Calculated distance to the site's neighbours, change in volume per atom and density of states near the Fermi level of point defects in crystals that contain zinc

All values in the table were calculated with PBEsol in VASP and give the distance to the site's neighbours, change in volume per atom and density of states near the Fermi level of 7 point defects in crystals that contain zinc.

| crystal | crystal structure | defect | mean distance to neighbours (Å) | change in volume (%) | DOS within 0.4 eV of the Fermi level (states/eV per atom) |
|---|---|---|---|---|---|
| ZrZn2Al | P4/mmm | 25% Cd | 2.89 | 2.08 | 0.413 |
| Zn | fcc | Bi-doped, cell of 27 atoms | 2.88 | 5.97 | 0.272 |
| Zn3Al5 | P2/m | 16.7% Mg | 2.85 | 2.67 | 0.351 |
| TiZn3 | Cu3Au type | 25% Zr | 2.80 | 3.14 | 0.694 |
| ZnAgPt2 | P4/mmm | Cd-doped, cell of 32 atoms | 2.79 | 0.38 | 0.419 |
| ZnAl6Pd | Pmmm | 25% Au | 2.77 | 0.80 | 0.339 |
| CaZn2Sb2 | P-3m1 | Si-doped, cell of 30 atoms | 2.45 | -2.04 | 0.112 |

In the table, the largest change in volume per atom belongs to Bi-doped Zn (5.97 %) and the smallest change in volume per atom to Si-doped CaZn2Sb2 (-2.04 %). The crystals with a larger distance to the site's neighbours mostly also have a larger change in volume per atom. One exception is ZrZn2Al with 25% Cd, whose distance to the site's neighbours (2.89 Å) is larger than that of TiZn3 with 25% Zr (2.80 Å) while its change in volume per atom (2.08 %) is smaller than that of TiZn3 with 25% Zr (3.14 %).